Below, 16 point defects in crystals that contain oxygen are compared by their maximum gap near the Fermi level and maximum atomic spin moment, each calculated with HSE06 as implemented in VASP. Before these calculations, all structures were relaxed with PBEsol.

| crystal | crystal structure | defect | max. gap near the Fermi level (eV) | max. spin moment of an atom (μB) |
|---|---|---|---|---|
| Ga2O3 | R-3c | Gd-doped, cell of 40 atoms | 4.36 | 6.84 |
| BaTiO3 | Amm2 | Gd-doped, cell of 40 atoms | 3.80 | 6.83 |
| FeBO3 | R-3c | O vacancy, cell of 39 atoms | 0.83 | 4.24 |
| La2TiZnO6 | R-3 | Hf-doped, cell of 30 atoms | 3.25 | 0.76 |
| HfTiO4 | P2_12_12 | Ti vacancy, cell of 23 atoms | 1.95 | 0.70 |
| TiGeO4 | Cmmm | Ti vacancy, cell of 23 atoms | 2.40 | 0.67 |
| GeSnO4 | Pnc2 | Ge vacancy, cell of 23 atoms | 1.43 | 0.67 |
| BaSrTi2O6 | I4mm | 8.33% N | 1.25 | 0.63 |
| AlInO3 | P6_3/mmc | Al vacancy, cell of 29 atoms | 2.82 | 0.63 |
| Ag2O | P4_2/nnm | Pt-doped, −0.8% biaxial strain in the (001) plane, cell of 24 atoms | 0.56 | 0.50 |
| HfGeO4 | P6_3mc | H-doped, cell of 36 atoms | 3.92 | 0.38 |
| Li3TaO4 | C2/c | P-doped, cell of 32 atoms | 1.34 | 0.35 |
| ScGa2InO6 | P-3m1 | Zn-doped, cell of 30 atoms | 2.81 | 0.33 |
| SiGeN2O | Cm | 25% Al | 3.74 | 0.30 |
| SiO2 | P3_221 | 16.7% Ga | 6.04 | 0.24 |
| NaScO2 | R-3m | Pb-doped, +4.5% biaxial strain in the (0001) plane, cell of 28 atoms | 3.91 | 0.19 |

At one end of the range sits SiO2 with 16.7% Ga, with a maximum gap near the Fermi level of 6.04 eV. At the other end is Pt-doped Ag2O, with 0.56 eV. No obvious connection between the maximum gap near the Fermi level and the maximum atomic spin moment emerges from these values.